# Crystals of space group Ia-3 that contain oxygen: lattice parameter a, density and band gap

With PBE in Quantum ESPRESSO 7.5, we calculate the lattice parameter a, density and band gap of 6 crystals of space group Ia-3 that contain oxygen and list them below. The mean atomic mass does not come from the calculations. It follows from the formula.

```
crystal    a (Å)  mean atomic mass (u)  density (g/cm³)  band gap (eV)
Al2O3     8.9899                  20.4              3.7            5.2
Y2O3     10.6588                  45.2              5.0            4.1
Sc2O3     9.8933                  27.6              3.8            3.9
La2O3    11.4188                  65.2              5.8            3.5
Mn2O3     9.4940                  31.6              4.9            0.0
V2O3      9.3976                  30.0              4.8            0.0
```

Crystals with a higher density mostly have a larger lattice parameter a as well. Mn2O3 and Sc2O3 break the tendency. The density is higher for Mn2O3 (4.9 g/cm³, against 3.8 g/cm³), while the lattice parameter a is smaller for Mn2O3 (9.4940 Å, against 9.8933 Å). Each step down the group raises the lattice parameter a: Sc2O3 9.8933 Å, Y2O3 10.6588 Å, La2O3 11.4188 Å. La2O3 has the largest lattice parameter a in the table, 11.4188 Å, and Al2O3 has the smallest lattice parameter a, 8.9899 Å.